# Point defects in crystals that contain magnesium: distance to the site's neighbours and maximum gap near the Fermi level

The rows hold 11 point defects in crystals that contain magnesium. Their distance to the site's neighbours and maximum gap near the Fermi level are calculated values, obtained with PBEsol in VASP 6.6.1.

| crystal | crystal structure | defect | mean distance to neighbours (Å) | max. gap near the Fermi level (eV) |
|---|---|---|---|---|
| Mg2Zn3O5 | Cm | 16.7% Al | 1.8031 | 1.6 |
| MgZn2CdO4 | Amm2 | Mn-doped, cell of 32 atoms | 2.0076 | 0.3 |
| MgZnCdO3 | P3m1 | In-doped, cell of 24 atoms | 2.1982 | 0.7 |
| Mg2ZnCdO4 | Pm | 25% Bi | 2.2596 | 1.1 |
| Mg3Zn5S8 | Pm | Al-doped, cell of 32 atoms | 2.3103 | 2.2 |
| MgCdSeS | P3m1 | Al-doped, cell of 36 atoms | 2.3934 | 1.6 |
| MgCdS2 | P3m1 | Se-doped, cell of 36 atoms | 2.5730 | 1.9 |
| LiMgP | half-Heusler | As-doped, cell of 48 atoms | 2.6263 | 1.4 |
| MgCd4Te5 | I-4m2 | 10% Sb | 2.7694 | 0.7 |
| MgZn5Te6 | Cm | I-doped, cell of 24 atoms | 2.9080 | 1.2 |
| MgZnTe2 | P-4m2 | In-doped, cell of 32 atoms | 2.9280 | 1.2 |

Here the distance to the site's neighbours of a crystal does not help to predict its maximum gap near the Fermi level. The crystals that contain tellurium, 3 of them, have a mean distance to the site's neighbours of 2.8685 Å. For those that do not, it is 2.2714 Å. The distance to the site's neighbours ranges from 1.8031 Å for Mg2Zn3O5 with 16.7% Al to 2.9280 Å for In-doped MgZnTe2.